Table of maximum atomic spin moment and density of states near the Fermi level for crystals that contain vanadium

The maximum atomic spin moment and density of states near the Fermi level shown for these 8 crystals that contain vanadium come from LDA calculations run in VASP. Before these calculations, the structures had been relaxed with rVV10. Mean atomic masses come from the chemical formulas, not from the calculations.

```
crystal	max. spin moment of an atom (μB)	mean atomic mass (u)	DOS within 0.2 eV of the Fermi level (states/eV per atom)
V2Pb2Te5 (P-3m1)	2.053	128.25	0.87
V2Ge2Te5 (P-3m1)	2.000	98.35	0.89
TiVP2Te6 (C2)	1.811	92.64	0.62
VFeSe2S2 (P-6m2)	1.687	54.81	0.78
VPtSe2S2 (C2/m)	1.112	78.01	0.46
VSnAs2Cl2 (P2/m)	0.515	65.07	0.57
VSe2 (CdI2 type)	0.448	69.63	0.77
VS2 (CdI2 type)	0.000	38.35	0.82
```

- Of the crystals listed, V2Pb2Te5 has the largest maximum atomic spin moment, at 2.053 μB, and VS2 the smallest, at 0.000 μB.
- A higher mean atomic mass mostly goes with a larger maximum atomic spin moment.
- VSe2 runs against this: its mean atomic mass is higher than that of VFeSe2S2 (69.63 u against 54.81 u), yet its maximum atomic spin moment is smaller (0.448 μB against 1.687 μB).
- Crystals that contain tellurium, 3 in number, average 1.955 μB in maximum atomic spin moment. The remaining ones average 0.752 μB.